## Calculated maximum zone-centre phonon frequency without LO shift and longitudinal speed of sound for crystals that contain nitrogen

Below you will find 9 crystals that contain nitrogen. Their maximum zone-centre phonon frequency without LO shift and longitudinal speed of sound were calculated with PBEsol, and the unnamed code was the program used.

\begin{tabular}{lrr}
\hline
crystal & max. phonon at Γ, no LO shift (cm⁻¹) & longitudinal speed of sound (km/s) \\
\hline
Th2BiN2 (I4/mmm) & 547.08 & 3.5 \\
Zr2SiN3 (P-3m1) & 656.82 & 7.8 \\
Y3AlN4 (R-3m) & 614.78 & 7.5 \\
TiMoN2 (Pnnm) & 647.41 & 9.1 \\
Nb3VCN3 (P3m1) & 685.71 & 8.7 \\
Lu3InN4 (I4/mmm) & 479.90 & 5.6 \\
In6As5N (P31m) & 479.68 & 4.1 \\
HfNb2VN4 (P-6m2) & 671.34 & 7.7 \\
Hf3Ta5N8 (Amm2) & 668.04 & 6.3 \\
\hline
\end{tabular}

Looking down the column, Nb3VCN3 has the highest maximum zone-centre phonon frequency without LO shift in the table (685.71 cm⁻¹), while In6As5N has the lowest (479.68 cm⁻¹). One trend stands out: when the maximum zone-centre phonon frequency without LO shift is higher, the longitudinal speed of sound is in most cases higher too. Exceptions do occur, such as HfNb2VN4 compared with TiMoN2. With 671.34 cm⁻¹ against 647.41 cm⁻¹, HfNb2VN4 has the higher maximum zone-centre phonon frequency without LO shift, but its longitudinal speed of sound (7.7 km/s) is lower than that of TiMoN2 (9.1 km/s).